### Calculated minimum direct gaps for crystals that contain zinc

Calculated minimum direct gaps for 9 crystals that contain zinc (PBE, ABINIT). All crystal structures had first been relaxed with PBEsol. The column of mean atomic mass was worked out from the formulae, not calculated.

| crystal | structure | mean atomic mass (u) | minimum direct gap (eV) |
|---|---|---|---|
| Zn2HgTe3 | I-4m2 | 119.02 | 0.495 |
| ZnCdTe2 | P3m1 | 108.25 | 0.857 |
| Zn4TeSe3 | P-43m | 78.25 | 1.114 |
| ZnSe | wurtzite | 72.18 | 1.391 |
| Zn2SeS | P3m1 | 60.45 | 1.518 |
| CaZnO2 | I4_1/amd | 34.36 | 3.168 |
| MgZnO2 | R-3m | 30.42 | 3.031 |
| ZnSiO3 | R-3c | 28.29 | 2.881 |
| ZnSiO3 | Pnma | 28.29 | 3.893 |

Range of minimum direct gap: from 0.495 eV for Zn2HgTe3 up to 3.893 eV for ZnSiO3 (Pnma). On the whole, crystals with a higher mean atomic mass have a smaller minimum direct gap, though not without exception. CaZnO2 goes against this: its mean atomic mass is higher than that of ZnSiO3 (R-3c) (34.36 u against 28.29 u), yet its minimum direct gap of 3.168 eV is larger than the 2.881 eV of ZnSiO3 (R-3c). Mean minimum direct gap: 3.243 eV for the 4 crystals that contain oxygen, 1.075 eV for the rest.